**Calculated mean nearest-neighbour distance and birefringence for crystals of space group R3m**

The following table holds calculated values of the mean nearest-neighbour distance and birefringence for 7 crystals of space group R3m. The calculations were done with PBE in VASP 6.6.1.

| crystal | mean nearest-neighbour distance (Å) | birefringence, extraordinary less ordinary index |
|---|---|---|
| CsRbICl | 3.546 | 0.00 |
| Al4GaP5 | 2.383 | -0.01 |
| CsRbCl2O6 | 1.840 | -0.12 |
| KNbO3 | 2.071 | -0.12 |
| KIO3 | 2.057 | -0.13 |
| KNO3 | 1.587 | -0.20 |
| AgNO3 | 1.556 | -0.35 |

A tendency can be seen for the mean nearest-neighbour distance to be larger where the birefringence is higher. An exception is seen with CsRbCl2O6 and KIO3: CsRbCl2O6 has the higher birefringence (-0.12 against -0.13), yet its mean nearest-neighbour distance (1.840 Å) is smaller than that of KIO3 (2.057 Å). The highest birefringence in the table is found for CsRbICl (0.00), and the lowest for AgNO3 (-0.35).